For 8 crystals of space group P-3m1 I have put together the densities of states near the Fermi level below. None of these numbers are measured. They come from LDA calculations run in SIESTA. The crystal structures themselves had been relaxed beforehand with a different method, PBE. Only the mean atomic mass is not a calculated value here. It is taken from the formula of each crystal.

| crystal | mean atomic mass (u) | DOS within 0.2 eV of the Fermi level (states/eV per atom) |
|---|---|---|
| CoNi2Si6 | 38.31 | 0.20 |
| MnCo2RuSi2 | 55.01 | 0.57 |
| Zr2TaC3 | 66.57 | 0.26 |
| TaNb2C3 | 67.13 | 0.34 |
| TaNb2P3 | 76.61 | 0.73 |
| In3Ni2 | 92.37 | 0.35 |
| In3Pd2 | 111.46 | 0.32 |
| In3Pt2 | 146.92 | 0.27 |

The mean atomic mass does not follow the density of states near the Fermi level in any obvious way in this set. Take In3Ni2 0.35 states/eV per atom, In3Pd2 0.32 states/eV per atom, In3Pt2 0.27 states/eV per atom. Only one element is replaced each time, by the next one down the same group, and the density of states near the Fermi level goes down at each step. The density of states near the Fermi level ranges from 0.20 states/eV per atom for CoNi2Si6 up to 0.73 states/eV per atom for TaNb2P3.